# Density of states near the Fermi level and maximum atomic spin moment of films that contain manganese

This entry collects density of states near the Fermi level and maximum atomic spin moment for 10 films that contain manganese. None of the values is measured: I calculated all of them in the unnamed code with HSE06. The structures used here had been relaxed beforehand with PBEsol, not with the method of the calculations themselves.

<table>
<tr><th>crystal</th><th>crystal structure</th><th>film</th><th>DOS within 0.2 eV of the Fermi level (states/eV per atom)</th><th>max. spin moment of an atom (μB)</th></tr>
<tr><td>NbMnIr2(101)</td><td>–</td><td>9 Å, Mn at the surface</td><td>0.6</td><td>4.33</td></tr>
<tr><td>Mn3Ga(10-10)</td><td>P6_3/mmc</td><td>8.8 Å</td><td>0.4</td><td>3.95</td></tr>
<tr><td>MnAl(101)</td><td>P4/mmm</td><td>8.5 Å</td><td>0.4</td><td>3.91</td></tr>
<tr><td>Mn5Zn2Al3Co10(110)</td><td>–</td><td>10 Å, Zn at the surface</td><td>0.4</td><td>3.84</td></tr>
<tr><td>Mn4Fe4N(111)</td><td>–</td><td>8 Å, Fe at the surface</td><td>0.3</td><td>3.56</td></tr>
<tr><td>Mn2GaCo(110)</td><td>F-43m</td><td>6.0 Å</td><td>0.3</td><td>3.98</td></tr>
<tr><td>Mn8N(111)</td><td>–</td><td>8 Å, Mn at the surface</td><td>0.2</td><td>3.98</td></tr>
<tr><td>MnAlCo2(110)</td><td>Heusler</td><td>9.9 Å</td><td>0.2</td><td>3.89</td></tr>
<tr><td>Ti8Mn4C3O3(110)</td><td>–</td><td>7 Å, Mn at the surface</td><td>0.2</td><td>3.70</td></tr>
<tr><td>MnNi3(311)</td><td>Cu3Au type</td><td>4.2 Å</td><td>0.2</td><td>4.17</td></tr>
</table>

- Knowing the maximum atomic spin moment of a crystal in this table tells little about its density of states near the Fermi level.
- The largest maximum atomic spin moment in the table belongs to NbMnIr2(101) (4.33 μB), the smallest to Mn4Fe4N(111) (3.56 μB).
- With maximum atomic spin moments of 3.95 μB and 3.98 μB, Mn3Ga(10-10) and Mn8N(111) are almost alike in this respect. Their densities of states near the Fermi level, 0.4 states/eV per atom and 0.2 states/eV per atom, are not.